## Summary of net spin moments per atom for crystals of space group P4/mmm that contain palladium

For 8 crystals of space group P4/mmm that contain palladium, the net spin moments per atom were calculated with PBEsol, using Quantum ESPRESSO, and are summarised in the table. Mean atomic masses are given for reference and were obtained from the formulae, not from the calculations.

| crystal | mean atomic mass (u) | net moment per atom (μB) |
|---|---|---|
| Fe4Co3Pd | 63 | 2.1 |
| MnFeNi5Pd | 64 | 1.2 |
| MnCoNi5Pd | 64 | 1.1 |
| MnNi6Pd5 | 78 | 0.8 |
| Fe4Ni2PdPt | 80 | 1.6 |
| FePd3 | 94 | 1.0 |
| MnCoPd6 | 94 | 1.0 |
| CoNiPd6 | 95 | 0.6 |

On the whole, the net spin moment per atom is smaller where the mean atomic mass is higher, although the tendency is not strict. One departure from this is found for Fe4Ni2PdPt compared with MnCoNi5Pd. The mean atomic mass is higher for Fe4Ni2PdPt (80 u against 64 u), but the net spin moment per atom is larger (1.6 μB against 1.1 μB). A similar mean atomic mass does not imply a similar net spin moment per atom: Fe4Co3Pd and MnFeNi5Pd, with 63 u and 64 u, have a net spin moment per atom of 2.1 μB and 1.2 μB, respectively.